Computed minimum direct gaps of crystals that contain scandium

We calculated minimum direct gaps for 16 crystals that contain scandium with HSE03 in VASP 6.6.1, and the results are collected in the table below. Structural relaxation was done separately and earlier, with r2SCAN. The mean atomic mass in the table is not a calculated result. It follows directly from the formula.

| crystal | minimum direct gap (eV) | mean atomic mass (u) |
|---|---|---|
| ScAlN2 (P4/nmm) | 1.1 | 24.99 |
| ScNbO4 (P-4m2) | 3.2 | 33.64 |
| ScGaN2 (P3m1) | 3.2 | 35.67 |
| ScCl3 (ReO3 type) | 4.4 | 37.83 |
| BaSc2ZrO6 (P4/mmm) | 2.4 | 41.45 |
| KScSn2O6 (Amm2) | 3.5 | 41.75 |
| ScCuSn2O6 (Amm2) | 1.8 | 44.19 |
| ScGaIn2N4 (Cm) | 2.4 | 50.04 |
| YScTa2O8 (P2) | 5.5 | 51.98 |
| KScHf2O6 (Amm2) | 5.2 | 53.70 |
| Ba2ScTaO6 (P4/mmm) | 2.3 | 59.66 |
| ScInBi2O6 (R3) | 4.2 | 67.37 |
| ScBr3 (ReO3 type) | 3.5 | 71.17 |
| ScAgTeS (I2_12_12_1) | 2.1 | 78.12 |
| CsScSe2 (R-3m) | 2.7 | 83.95 |
| Sc2Ge2Te4S (Cm) | 1.5 | 86.40 |

There is no obvious pattern connecting mean atomic mass with minimum direct gap in the table.